The values in the table below are the substitution energy, distance to the site's neighbours, gap between filled and empty levels and change in volume per atom of 8 bismuth-doped crystals that contain arsenic, calculated with PBEsol using the unnamed code.

| crystal | crystal structure | defect | substitution energy (eV) | mean distance to neighbours (Å) | gap between filled and empty levels (eV) | change in volume (%) |
|---|---|---|---|---|---|---|
| AlGa2As3 | Imm2 | Bi-doped, +0.75% biaxial strain in the (001) plane, cell of 30 atoms | 1.140 | 2.658 | 0.7 | 1.437 |
| Ga5As3P2 | R3m | Bi-doped, cell of 40 atoms | 1.408 | 2.606 | 0.4 | 1.778 |
| CdGeAs2 | I-42d | Bi-doped, cell of 40 atoms | 1.145 | 2.751 | 0.0 | 2.232 |
| GaAs | wurtzite | Bi-doped, cell of 48 atoms | 1.136 | 2.647 | 0.3 | 1.392 |
| Sr2As | I4/mmm | Bi-doped, cell of 30 atoms | 0.423 | 3.449 | 0.0 | 1.920 |
| Al2Ga4Sb5As | P3m1 | Bi-doped, cell of 48 atoms | 0.510 | 2.696 | 0.0 | 0.409 |
| ZnGeAs2 | I-42d | Bi-doped, cell of 32 atoms | 1.217 | 2.745 | 0.0 | 2.784 |
| AlAs | zinc blende | Bi-doped, cell of 54 atoms | 1.539 | 2.641 | 1.2 | 1.264 |

Among the crystals that contain aluminium, of which there are 3, the mean gap between filled and empty levels comes to 0.6 eV. The other crystals have a mean of 0.1 eV. The gap between filled and empty levels and the distance to the site's neighbours broadly run against each other here, so that a larger gap between filled and empty levels usually comes with a smaller distance to the site's neighbours. Not every pair fits, though. Bi-doped AlGa2As3 has a gap between filled and empty levels of 0.7 eV and Bi-doped Ga5As3P2 one of 0.4 eV, so Bi-doped AlGa2As3 is the one with the larger gap between filled and empty levels, and still its distance to the site's neighbours of 2.658 Å is larger than the 2.606 Å of Bi-doped Ga5As3P2. These are neutral defects, and their energies assume the atoms are exchanged with the pure elements.